Here are change in volume per atom and density of states near the Fermi level for 8 hafnium-doped crystals. Every value was calculated with PBEsol, using the unnamed code.

```
crystal    crystal structure                                                               defect  change in volume (%)  DOS within 0.4 eV of the Fermi level (states/eV per atom)
ZrTe                 WC type                                           Hf-doped, cell of 36 atoms                -0.167                                                      0.245
MoN                   P6_3mc                                           Hf-doped, cell of 48 atoms                 0.652                                                      0.416
ZrMo2               I4_1/amd  Hf-doped, −0.8% biaxial strain in the (001) plane, cell of 24 atoms                -0.145                                                      0.617
W4Mo                    Fmmm                                           Hf-doped, cell of 35 atoms                 0.648                                                      0.487
Ba5Ga5Sn               P-6m2                                           Hf-doped, cell of 33 atoms                -3.514                                                      0.455
TaWN2                   Pmm2                                           Hf-doped, cell of 32 atoms                 0.468                                                      0.363
ScNi2            cubic Laves                                           Hf-doped, cell of 24 atoms                 0.053                                                      0.773
Ti3VAl2C2               P3m1                                           Hf-doped, cell of 32 atoms                 1.296                                                      0.443
```

Hf-doped ScNi2 has the highest density of states near the Fermi level here (0.773 states/eV per atom), and Hf-doped ZrTe the lowest (0.245 states/eV per atom). Comparing density of states near the Fermi level with change in volume per atom across the table, I don't see a clear pattern.